### Calculated band gaps for crystals that contain aluminium

We have now calculated the band gaps for 16 crystals that contain aluminium, using RPBE in GPAW 26.7.0, and the results are collected in the table. The crystal structures were relaxed beforehand with PBE. The mean atomic mass in the table follows from the formula alone, so no calculation was needed for it.

| crystal | structure | band gap (eV) | mean atomic mass (u) |
|---|---|---|---|
| LuYAl2O6 | R32 | 5.32 | 41.38 |
| SrHfAl2O6 | R32 | 3.75 | 41.61 |
| Sc2AlInO6 | R3 | 3.72 | 32.77 |
| Al2GaBN4 | Pm | 3.22 | 23.82 |
| ScAlN2 | Pna2_1 | 3.07 | 24.99 |
| ScAl2BiO6 | R3 | 3.03 | 40.39 |
| GaAlN2 | P-4m2 | 2.74 | 31.18 |
| Al3Ga5N8 | Cm | 2.66 | 33.85 |
| Al5GaAs4P2 | Cm | 1.53 | 47.19 |
| RbHf2AlS5O | Amm2 | 1.12 | 64.57 |
| AlGaIn4P6 | Pm | 0.94 | 61.82 |
| Al2SbP | P-4m2 | 0.70 | 51.67 |
| AlIn2AsP2 | P3m1 | 0.59 | 65.58 |
| Al6Co2Ni3Cu | Cm | 0.00 | 43.28 |
| Ti2Al3Co3 | P-4m2 | 0.00 | 44.18 |
| AlPtMo6 | Pm-3 | 0.00 | 99.72 |

Averaged over the 5 crystals that contain oxygen, the band gap is 3.39 eV. The other crystals average 1.40 eV. As a rough rule here, the larger the band gap, the lower the mean atomic mass. SrHfAl2O6 and GaAlN2 go against this. The band gap of SrHfAl2O6 is larger (3.75 eV versus 2.74 eV), but its mean atomic mass, 41.61 u, is higher than the 31.18 u of GaAlN2. The same happens with RbHf2AlS5O and Al6Co2Ni3Cu. At 1.12 eV, RbHf2AlS5O has the larger band gap (0.00 eV for Al6Co2Ni3Cu), and still its mean atomic mass of 64.57 u is higher than the 43.28 u found for Al6Co2Ni3Cu.